What follows is a table of 7 crystals of space group C2/m with their density, longitudinal speed of sound and formation energy. None of the values is measured. All were calculated at the MACE-MPA-0 level using MACE.

\begin{tabular}{lrrr}
\hline
crystal & density (g/cm³) & longitudinal speed of sound (km/s) & formation energy (eV/atom) \\
\hline
Li2ScAsS4 & 3.00 & 5.93 & -1.1678 \\
Li5TaS5 & 3.08 & 5.01 & -1.1767 \\
Ca10ZnCdO12 & 3.88 & 6.94 & -2.7860 \\
Ge3Sn2Te5 & 6.22 & 3.52 & -0.1783 \\
ZrMo2N3 & 8.02 & 6.74 & -0.7005 \\
CoCu5 & 8.81 & 4.88 & 0.1123 \\
Hf2Ti2VN5 & 9.14 & 6.69 & -1.6501 \\
\hline
\end{tabular}

There is an inverse tendency here: a higher formation energy usually comes with a lower longitudinal speed of sound. ZrMo2N3 does not fit this tendency: its formation energy is higher than that of Li5TaS5 (-0.7005 eV/atom against -1.1767 eV/atom), yet its longitudinal speed of sound is higher (6.74 km/s against 5.01 km/s). No crystal in the table exceeds Ca10ZnCdO12 in longitudinal speed of sound, which reaches 6.94 km/s there, and none falls below Ge3Sn2Te5, at 3.52 km/s.